# Survey of transverse speed of sound and elastic constant C13 across crystals that contain zinc

The table below lists the transverse speed of sound and elastic constant C13 of 6 crystals that contain zinc, calculated with r2SCAN+rVV10 in the unnamed code. Whether all of these crystals can actually be made is not shown by calculations of this kind, and some of them exist only on paper.

```
crystal	transverse speed of sound (km/s)	C13 (GPa)
ZnBe3O4 (I-42m)	5.274	158
Zn2TeSe (P3m1)	2.180	33
ZnHgSeS (P3m1)	1.728	45
MgZnGe2O6 (R3)	4.014	98
MgHf2ZnO6 (R3)	2.939	96
MgZnSn2O6 (R3)	3.379	97
```

Crystals with a higher transverse speed of sound tend to have a higher elastic constant C13 as well, although the trend is not without exceptions. Zn2TeSe and ZnHgSeS go against this tendency. Zn2TeSe has the higher transverse speed of sound of the two (2.180 km/s against 1.728 km/s). Yet its elastic constant C13 is lower: 33 GPa against 45 GPa. Among the crystals in the table, ZnBe3O4 has the highest transverse speed of sound, at 5.274 km/s, and ZnHgSeS has the lowest transverse speed of sound, at 1.728 km/s.